The lattice parameter a and density of crystals of space group R-3m that contain carbon, as calculated

Below, the lattice parameter a and density are listed for 12 crystals of space group R-3m that contain carbon. These values were obtained from calculations with CHGNet 0.3.0 in the chgnet package. The mean atomic mass is not a result of the calculations but follows directly from the formula.

```
crystal	a (Å)	density (g/cm³)	mean atomic mass (u)
Al4C3	3.36	2.93	21
Ti4C3N	3.05	4.99	30
Ti2CN	3.04	5.11	30
Ti4CN3	3.02	5.23	31
TiVC2	3.00	5.35	31
GeC	3.27	5.49	42
ZrNb3C4	3.22	7.34	52
TiTaC2	3.12	9.74	63
ZrTaC2	3.24	10.16	74
Ta4MoC5	3.17	13.15	88
Hf2CN	3.24	13.13	96
Ta4CN3	3.10	14.68	97
```

In this table, the lattice parameter a does not follow the mean atomic mass in any clear way. For the 5 crystals that contain titanium, the mean lattice parameter a is 3.05 Å. For the remaining ones, it is 3.23 Å. Of all crystals listed, Al4C3 has the largest lattice parameter a, at 3.36 Å, and TiVC2 the smallest, at 3.00 Å.